Below are 16 crystals that contain tellurium with their band gap, density and volume per atom, each calculated with r2SCAN using the unnamed plane-wave code. The calculations leave open whether all of these crystals can be made, and some of them exist only on paper.

```
crystal          structure  band gap (eV)  density (g/cm³)  volume per atom (Å³)
Pb4TeSe2S             P3m1           1.27              6.3                  37.6
MgHgTe2              P-4m2           1.00              5.8                  34.6
ZnHg3Te4             P-43m           0.00              7.3                  33.6
ZnCd2HgTe4              Cm           0.75              6.2                  33.5
AlCd2AgTe4              Pm           0.67              5.5                  33.1
TlCuTe2              I-42d           0.00              6.9                  31.5
InTe                I4/mmm           0.00              6.7                  30.1
HfPdTe4              P-3m1           0.00              7.4                  29.8
ZnHg2Te3        I2_12_12_1           0.00              7.9                  29.7
HgTe             rock salt           0.00              9.7                  28.2
LaScTe              P4/nmm           0.00              6.1                  28.1
NaSc2AgTe3Se        P4/mmm           0.00              5.6                  25.4
Pd2Te3                 R-3           0.00              8.1                  24.5
Na4AgAu3Te2Se2        Fmm2           0.00              7.1                  23.4
Sr2MgTeO6            Fm-3m           3.44              5.7                  12.4
Na2Cu2TeO6            C2/m           1.61              4.9                  12.3
```

Of all entries, HgTe has the highest density (9.7 g/cm³) and Na2Cu2TeO6 the lowest density (4.9 g/cm³). In most pairs of crystals, the one with the higher density has the smaller band gap.

One exception involves Pb4TeSe2S and NaSc2AgTe3Se. The density of Pb4TeSe2S (6.3 g/cm³) exceeds that of NaSc2AgTe3Se (5.6 g/cm³), while its band gap (1.27 eV) is larger than that of NaSc2AgTe3Se (0.00 eV). With densities of 5.6 g/cm³ and 5.7 g/cm³, NaSc2AgTe3Se and Sr2MgTeO6 are close in density. Their band gaps, 0.00 eV and 3.44 eV, are not.